The table below lists the change in volume per atom and distance to the site's neighbours of 10 selenium-doped crystals, all calculated with GFN1-xTB in tblite.

| crystal | crystal structure | defect | change in volume (%) | mean distance to neighbours (Å) |
|---|---|---|---|---|
| C | R-3m | Se-doped, cell of 52 atoms | 11.4 | 1.86 |
| RuO2 | P4_2/mnm | Se-doped, cell of 24 atoms | 6.5 | 2.32 |
| CuI | wurtzite | Se-doped, cell of 36 atoms | -1.8 | 2.41 |
| AlP | Imm2 | Se-doped, −1% biaxial strain in the (110) plane, cell of 32 atoms | 1.8 | 2.50 |
| Al2AsP | R3m | Se-doped, cell of 52 atoms | 1.7 | 2.51 |
| GaAlAs2 | I-4m2 | Se-doped, cell of 32 atoms | 1.9 | 2.52 |
| Al2Ga4As3P3 | Pm | Se-doped, cell of 24 atoms | 3.1 | 2.54 |
| Al2Ga3As5 | R3m | Se-doped, cell of 40 atoms | 1.6 | 2.56 |
| Ga3As2P | P3m1 | Se-doped, +0.5% biaxial strain in the (0001) plane, cell of 24 atoms | 2.3 | 2.58 |
| AlGaInP3 | Imm2 | Se-doped, cell of 30 atoms | 1.9 | 2.59 |

Of all the crystals in the table, Se-doped C has the largest change in volume per atom, 11.4 %, and Se-doped CuI the smallest, -1.8 %. For the crystals at hand, the change in volume per atom does not follow the distance to the site's neighbours in any recognisable way.